### Calculated density, density of states near the Fermi level and mean nearest-neighbour distance of crystals that contain germanium

Using optB88-vdW in SIESTA 5.4.2, we calculated the density, density of states near the Fermi level and mean nearest-neighbour distance of 12 crystals that contain germanium, and the results are collected in the table below. The figure for mean atomic mass is no product of the calculations: the formula fixes it.

```
crystal            density (g/cm³)  DOS within 0.2 eV of the Fermi level (states/eV per atom)  mean atomic mass (u)  mean nearest-neighbour distance (Å)
CaGeBN (P4/nmm)               3.95                                                       0.14                    34                               1.8756
ZrNbGe2O6 (Pmm2)              5.06                                                       0.24                    43                               2.0225
GePb4C3 (P3m1)                8.39                                                       0.28                   117                               2.4154
LaIr3Ge2 (P6/mmm)            13.02                                                       0.36                   143                               2.6703
TaGe2 (P6_222)               10.81                                                       0.37                   109                               2.6963
Ga2Ge2Te5 (P-3m1)             6.01                                                       0.41                   103                               2.8871
TiNiGePb (Pmn2_1)             8.51                                                       0.41                    97                               2.5974
Co3NiSi3Ge (Pm)               6.52                                                       0.43                    49                               2.2985
BePt2Ge (Heusler)            13.80                                                       0.54                   118                               2.6417
IrGe (Pnma)                  13.46                                                       0.57                   132                               2.5217
NiGe (P6/mmm)                 7.38                                                       0.73                    66                               2.4832
FeGe (P6/mmm)                 7.33                                                       0.81                    64                               2.4899
```

As a loose trend, the mean nearest-neighbour distance is larger in those crystals whose mean atomic mass is higher. One pair that breaks the pattern is IrGe and Ga2Ge2Te5. Although IrGe has a higher mean atomic mass (132 u, compared with 103 u for Ga2Ge2Te5), its mean nearest-neighbour distance is smaller (2.5217 Å, compared with 2.8871 Å). Ga2Ge2Te5 has the largest mean nearest-neighbour distance in the table, 2.8871 Å, and CaGeBN the smallest mean nearest-neighbour distance, 1.8756 Å.